The following table reports calculated surface energy and mean nearest-neighbour distance for 8 films with (10-10) faces, obtained with SevenNet-l3i5 in SevenNet.

| crystal | crystal structure | film | surface energy (J/m²) | mean nearest-neighbour distance (Å) |
|---|---|---|---|---|
| TiVC2(10-10) | R-3m | 3.5 Å | 2.59 | 2.028 |
| NbN(10-10) | NiAs type | 5.2 Å | 1.78 | 2.145 |
| Nb2CN(10-10) | P-3m1 | 7.8 Å | 2.13 | 2.173 |
| GaAs(10-10) | wurtzite | 6.9 Å | 0.48 | 2.422 |
| AlNi(10-10) | R-3m | 8.7 Å | 1.47 | 2.435 |
| CdS(10-10) | wurtzite | 10.7 Å | 0.30 | 2.511 |
| Ti(10-10) | P6/mmm | 18.5 Å | 1.63 | 2.656 |
| Lu(10-10) | hcp | 15.2 Å | 0.71 | 3.400 |

Values of the mean nearest-neighbour distance span the interval between 2.028 Å, found for TiVC2(10-10), and 3.400 Å, found for Lu(10-10). The surface energy and the mean nearest-neighbour distance are inversely correlated: where the surface energy is higher, the mean nearest-neighbour distance is usually smaller. Comparing Ti(10-10) and GaAs(10-10) shows a deviation from this behaviour, since Ti(10-10) combines a higher surface energy (1.63 J/m² against 0.48 J/m²) with a mean nearest-neighbour distance that is larger (2.656 Å against 2.422 Å). A further exception concerns Lu(10-10) and CdS(10-10): Lu(10-10) has the higher surface energy (0.71 J/m² against 0.30 J/m²), yet its mean nearest-neighbour distance of 3.400 Å is larger than the 2.511 Å found for CdS(10-10).